For 12 films with (001) faces, the table gives the ionisation energy, surface energy, minimum direct gap and electron affinity as calculated in SIESTA 5.4.2 at the WC level.

```
crystal       crystal structure    film  ionisation energy (eV)  surface energy (J/m²)  minimum direct gap (eV)  electron affinity (eV)
SnO2(001)                rutile   8.0 Å                   6.382                    2.0                      0.3                    6.10
Ta3N5(001)                 Cmcm  10.2 Å                   4.597                    1.9                      1.3                    3.48
LiAlO2(001)            P4_12_12   9.4 Å                   6.359                    1.9                      3.7                    2.61
LaNbO4(001)              I4_1/a  11.5 Å                   6.710                    0.8                      3.8                    3.03
La4Y2O9(001)               C2/m   8.8 Å                   4.800                    0.7                      4.1                    0.78
Ba2SnO4(001)             I4/mmm   6.7 Å                   3.295                    0.6                      2.7                    0.64
BaO(001)              rock salt   8.2 Å                   2.443                    0.6                      2.2                    0.33
WPbO4(001)               I4_1/a   8.9 Å                   6.896                    0.4                      3.1                    3.93
CdSb(001)                  Pbca  17.1 Å                   4.394                    0.3                      0.6                    3.97
PbTe(001)             rock salt   9.7 Å                   4.633                    0.3                      0.9                    3.77
PbS(001)              rock salt  18.0 Å                   4.447                    0.3                      1.0                    3.49
CO2(001)               P4_12_12  12.7 Å                   8.831                   −0.2                      5.4                    3.55
```

In this table the surface energy and the electron affinity show no clear relation. SnO2(001) has the highest surface energy in the table, 2.0 J/m², and CO2(001) has the lowest surface energy, −0.2 J/m².